### Table: volume per atom and density of crystals that contain sulfur

The table below lists 19 crystals that contain sulfur with their volume per atom and density. All values were calculated with PET-OMat-S+D3(BJ) in UPET.

\begin{tabular}{lrrr}
\hline
crystal & structure & volume per atom (Å³) & density (g/cm³) \\
\hline
SnSeS & P1 & 24.3 & 5.243 \\
Cd4SeS3 & P3m1 & 26.1 & 4.976 \\
WTeS & C2/m & 21.3 & 8.914 \\
ScCuS2 & P3m1 & 17.6 & 4.079 \\
Cd3Te2S & P31m & 31.3 & 5.529 \\
Cd5HgS6 & Cm & 25.3 & 5.220 \\
Cd4Te3S & Pmm2 & 32.0 & 5.600 \\
ZrSnSe2S2 & P3m1 & 23.8 & 5.030 \\
Hf3Se5S & R3 & 23.9 & 7.435 \\
Zn3In2S6 & P3m1 & 21.4 & 4.356 \\
Hf2Sn2SeS7 & P3m1 & 22.5 & 5.514 \\
CsZnPS4 & I-4 & 29.3 & 2.891 \\
Rb2Ni3S4 & Fmmm & 21.3 & 4.124 \\
Zn2CdHgS4 & Cm & 22.4 & 5.310 \\
BaSrS3 & I4\_1md & 27.1 & 3.941 \\
Hf2Se3S & P-3m1 & 23.6 & 7.340 \\
Na6AsPS8 & P-4 & 20.6 & 2.524 \\
AlGaS3 & C2/m & 18.6 & 3.435 \\
WMoS4 & P-6m2 & 17.6 & 6.432 \\
\hline
\end{tabular}

For these crystals, the volume per atom and the density appear to be unrelated. We use density = 1.6605 × (mean atomic mass in u) / (volume per atom in Å³), which gives the density in g/cm³. Compare WTeS and Zn3In2S6: with a volume per atom of 21.3 Å³ and 21.4 Å³, they are very close, yet the density is 8.914 g/cm³ for one and 4.356 g/cm³ for the other. The mean volume per atom is 28.2 Å³ for the 3 crystals that contain tellurium and 22.8 Å³ for all others.